The data set contains 7 crystals that contain oxygen. For each, the minimum direct gap and effective hole mass were calculated with vdW-DF, using SIESTA.

\begin{tabular}{lrrr}
\hline
crystal & structure & minimum direct gap (eV) & hole mass (mₑ) \\
\hline
Hf2SnPbO6 & Amm2 & 2.63 & 0.641 \\
TiO2 & P4\_2/mnm & 1.75 & 3.094 \\
YTaO4 & P-4m2 & 2.68 & 1.534 \\
TiO2 & I4\_1/amd & 2.35 & 1.523 \\
CaTiO3 & cubic perovskite & 2.34 & 1.216 \\
NaReO4 & I4\_1/amd & 3.81 & 3.008 \\
Ca2ZrO4 & I4/mmm & 3.41 & 1.469 \\
\hline
\end{tabular}

The values of the effective hole mass and of the minimum direct gap appear unrelated across these crystals. The effective hole mass ranges from 0.641 mₑ for Hf2SnPbO6 to 3.094 mₑ for TiO2 (P4_2/mnm).